**Crystals of two elements: band gaps**

For 10 crystals of two elements we have calculated the band gaps with r2SCAN+rVV10, using VASP 6.6.1, and the results are collected in the following table. Before these calculations were made, the crystal structures had been relaxed with a different method, r2SCAN+D3(BJ). Only the mean atomic mass stands apart from the calculated values, because it is determined by the formula.

| crystal | band gap (eV) | mean atomic mass (u) |
|---|---|---|
| Ga2S3 (R-3m) | 0.5 | 47.13 |
| NbS2 (Pa-3) | 0.0 | 52.34 |
| BeBr2 (Ibam) | 5.9 | 56.27 |
| SnS2 (P6_3/mmc) | 0.4 | 60.94 |
| Sb2S3 (Pnma) | 1.4 | 67.94 |
| ZrSe2 (R-3m) | 0.7 | 83.06 |
| TaSe2 (R3m) | 0.0 | 112.96 |
| WSe2 (P6_3/mmc) | 1.1 | 113.93 |
| In2Te3 (R-3m) | 0.0 | 122.49 |
| HgBr (I4/mmm) | 2.2 | 140.25 |

For these crystals, knowing the band gap tells us little about the mean atomic mass, since the two are not clearly related here.